Calculated values of the gap between filled and empty levels and defect formation energy are reported here for 12 point defects in crystals that contain bismuth. All calculations used r2SCAN+D3(BJ) as implemented in VASP.

```
crystal,crystal structure,defect,gap between filled and empty levels (eV),defect formation energy (eV)
Bi2Sb4Te9,Cm,"Bi vacancy (site 2 of 2), cell of 29 atoms",0.000,1.960
BiSb5Te5S4,Cm,"Sb vacancy (site 4 of 5), cell of 29 atoms",0.000,1.849
BiSb3Te5Se,R3m,"Sb vacancy (site 3 of 3), cell of 29 atoms",0.000,1.779
BiSb5Te9,Cm,"Sb-on-Te antisite (site 9 of 9), cell of 30 atoms",0.000,0.854
Bi2Sb2Te5Se,R3m,"Se-on-Bi antisite (site 2 of 2), cell of 30 atoms",0.000,1.682
Bi3SbTe6,R3m,"Bi vacancy (site 1 of 3), cell of 29 atoms",0.000,2.656
BiSbTeSe2,R3m,"Sb-on-Te antisite, cell of 35 atoms",0.000,1.170
BiSb3Te6,R3m,"Sb vacancy (site 2 of 3), cell of 29 atoms",0.000,2.036
BiSe,P-3m1,"Bi vacancy (site 3 of 3), cell of 35 atoms",0.000,1.762
Bi3Sb3Te5Se4,Cm,"Se interstitial, cell of 31 atoms",0.425,0.735
Bi2Sb2Te3S3,R3m,"Te-on-S antisite (site 3 of 3), cell of 30 atoms",0.480,0.344
BiC2O3,C2/m,"C vacancy, cell of 35 atoms",2.131,0.627
```

The highest defect formation energy in the table belongs to the Bi vacancy in Bi3SbTe6 (2.656 eV). The lowest belongs to the Te-on-S antisite in Bi2Sb2Te3S3 (0.344 eV). Crystals with a higher defect formation energy tend to have a smaller gap between filled and empty levels. The tendency does not hold for the C vacancy in BiC2O3 and the Te-on-S antisite in Bi2Sb2Te3S3. Although the C vacancy in BiC2O3 has a higher defect formation energy (0.627 eV, against 0.344 eV for the Te-on-S antisite in Bi2Sb2Te3S3), its gap between filled and empty levels of 2.131 eV is larger than the 0.480 eV of the Te-on-S antisite in Bi2Sb2Te3S3. The defect energies refer to neutral defects and to atoms exchanged with the pure elements.